### Indium-doped crystals that contain tin: change in volume per atom, substitution energy and distance to the site's neighbours

The table lists 9 indium-doped crystals that contain tin with their change in volume per atom, substitution energy and distance to the site's neighbours, calculated with SevenNet-0 in SevenNet 0.13.0.

```
crystal   crystal structure                      defect  change in volume (%)  substitution energy (eV)  mean distance to neighbours (Å)
CdSnS3                  R-3  In-doped, cell of 30 atoms                 0.138                    -0.087                            2.559
RhSn2                I4/mcm  In-doped, cell of 24 atoms                -0.094                    -0.034                            3.258
Nb2SnC             P6_3/mmc  In-doped, cell of 32 atoms                 0.020                     0.000                            3.143
Sn3PbTe4               Cmmm  In-doped, cell of 32 atoms                -0.227                     0.034                            3.174
Si5Sn3                  R3m  In-doped, cell of 32 atoms                 0.144                     0.302                            2.646
Si2Sn                 I-4m2  In-doped, cell of 30 atoms                 0.169                     0.345                            2.590
Si3Sn                 P-4m2  In-doped, cell of 32 atoms                 0.142                     0.377                            2.583
Ba2SnO4                Pbam  In-doped, cell of 28 atoms                 0.649                     1.235                            2.314
GeSn3O8                  P2  In-doped, cell of 24 atoms                 1.601                     1.359                            2.182
```

The substitution energy ranges from -0.087 eV for In-doped CdSnS3 to 1.359 eV for In-doped GeSn3O8. Where the substitution energy is higher, the change in volume per atom is mostly larger too. Against the tendency, the change in volume per atom of In-doped Sn3PbTe4 is smaller than that of In-doped CdSnS3 (-0.227 % against 0.138 %), although In-doped Sn3PbTe4 has the higher substitution energy (0.034 eV against -0.087 eV). Neutral defects are assumed throughout. The energies are referred to exchange of atoms with the pure elements.